The following table gives calculated volume per atom and density for 8 elemental crystals. The calculations used r2SCAN+rVV10 and were carried out in VASP 6.6.1.

```
crystal,structure,volume per atom (Å³),density (g/cm³)
N,Pa-3,19.64,1.184
Al,bcc,16.08,2.787
Co,fcc,10.71,9.136
As,Pm-3m,19.72,6.308
Ge,P6_3/mmc,22.61,5.334
Ir,P6_3/mmc,14.25,22.392
Mo,I4/mmm,15.94,9.993
K,bcc,74.44,0.872
```

The table shows an inverse tendency between volume per atom and density. A larger volume per atom mostly comes with a lower density. A counterexample: As (volume per atom 19.72 Å³, density 6.308 g/cm³) and Al (volume per atom 16.08 Å³, density 2.787 g/cm³). The volume per atom of As is larger, yet its density is higher. Density equals mean atomic mass divided by volume per atom. For As the volume per atom is larger than for Al, but the mean atomic mass is 74.9 u against 27.0 u. The heavier atoms are enough to make As the denser crystal. A second exception is Ge, which has a larger volume per atom than N (22.61 Å³ against 19.64 Å³), yet its density is higher than that of N (5.334 g/cm³ against 1.184 g/cm³). The larger volume per atom of Ge would by itself lower its density relative to N. It is outweighed by the mass of the atoms: 72.6 u on average for Ge, 14.0 u for N. That is why Ge ends up denser. The highest density in the table belongs to Ir, and the lowest density belongs to K.